**Crystals of space group Amm2 that contain oxygen compared by formation energy, band gap and volume per atom**

Using revPBE in SIESTA 5.4.2, we computed the formation energy, band gap and volume per atom of 10 crystals of space group Amm2 that contain oxygen. The table summarizes what came out. Unlike the other columns, the mean atomic mass needs no calculation, since the formula alone determines it.

| crystal | formation energy (eV/atom) | mean atomic mass (u) | band gap (eV) | volume per atom (Å³) |
|---|---|---|---|---|
| CaMgTi4O8 | -2.8089 | 27.4 | 0.0 | 10.699 |
| KNbO3 | -2.4503 | 36.0 | 2.2 | 13.774 |
| BaCaNb2O6 | -2.7532 | 45.9 | 0.0 | 13.790 |
| BaCaHf2O6 | -3.2693 | 63.0 | 3.7 | 14.606 |
| Ba2TiSnO6 | -2.5759 | 53.7 | 1.5 | 14.619 |
| Ba2ZrTiO6 | -3.1881 | 51.0 | 2.8 | 14.739 |
| La2YAlO6 | -3.2218 | 49.0 | 2.8 | 14.781 |
| BaCaZr2O6 | -3.2138 | 45.6 | 3.4 | 14.931 |
| TaVIn2O8 | -2.1185 | 49.1 | 3.0 | 15.105 |
| La2YScO6 | -3.3994 | 50.8 | 3.4 | 15.574 |

The largest volume per atom in the table belongs to La2YScO6, and the smallest volume per atom belongs to CaMgTi4O8. Sorting by volume per atom and by band gap gives broadly similar orders, since crystals with a larger volume per atom tend to have a larger band gap. La2YAlO6 and BaCaHf2O6 go against this tendency. The volume per atom of La2YAlO6 (14.781 Å³) is larger than that of BaCaHf2O6 (14.606 Å³), yet its band gap (2.8 eV) is smaller than the band gap of BaCaHf2O6 (3.7 eV). Averaged over the 3 crystals that contain titanium, the volume per atom is 13.352 Å³, compared with 14.652 Å³ for the remaining crystals. Compare KNbO3 (volume per atom 13.774 Å³) with BaCaNb2O6 (volume per atom 13.790 Å³). The volume per atom is nearly the same, yet the band gap is 2.2 eV in one case and 0.0 eV in the other.

Band gaps from revPBE usually come out below the measured ones. Volumes from revPBE tend to be slightly larger than measured ones, which makes the densities slightly too low.